The table lists the mean nearest-neighbour distance, band gap, density of states near the Fermi level and surface energy of 13 films with (001) faces that contain oxygen, which I calculated with PBEsol in the unnamed code.

```
crystal       crystal structure    film  mean nearest-neighbour distance (Å)  band gap (eV)  DOS within 0.2 eV of the Fermi level (states/eV per atom)  surface energy (J/m²)
CsSeO4(001)            I4_1/amd   3.6 Å                                1.944           0.00                                                       1.55                    0.1
Ba2MoO4(001)             I4/mmm  20.2 Å                                2.213           0.00                                                       0.42                    0.5
Sr2AlO4(001)             I4/mmm  12.4 Å                                2.084           0.00                                                       1.09                    0.6
Sr2CrO4(001)             I4/mmm  12.5 Å                                2.086           0.00                                                       0.40                    0.7
CdO(001)              rock salt  14.1 Å                                2.338           0.00                                                       0.19                    0.7
Sr2VO4(001)              I4/mmm   6.3 Å                                2.117           0.00                                                       0.39                    0.7
CoNi2O3(001)               Immm   8.9 Å                                1.957           0.00                                                       1.06                    0.9
HfVO4(001)               P2_1/c  10.2 Å                                1.879           0.00                                                       0.39                    1.1
Ti3O5(001)                 Cmcm   9.9 Å                                1.883           0.00                                                       0.47                    1.1
AlWO4(001)               P2_1/c  10.0 Å                                1.860           0.00                                                       0.44                    1.4
Ti2AlO5(001)               Cmcm  14.5 Å                                1.860           0.00                                                       0.59                    1.6
Rh2WO6(001)            P4_2/mnm  18.0 Å                                1.926           0.00                                                       0.44                    1.6
RuO2(001)                rutile  10.8 Å                                1.895           0.00                                                       0.43                    2.0
```

RuO2(001) has the highest surface energy in the table (2.0 J/m²), and CsSeO4(001) has the lowest surface energy (0.1 J/m²). The surface energy and the mean nearest-neighbour distance tend to run against each other: a higher surface energy mostly comes with a smaller mean nearest-neighbour distance.

Compared with CsSeO4(001), CdO(001) has a higher surface energy (0.7 J/m² against 0.1 J/m²) and still a mean nearest-neighbour distance that is larger (2.338 Å against 1.944 Å). Rh2WO6(001) likewise does not follow the tendency when compared with HfVO4(001). Its surface energy is higher (1.6 J/m² versus 1.1 J/m²), but its mean nearest-neighbour distance is larger (1.926 Å versus 1.879 Å).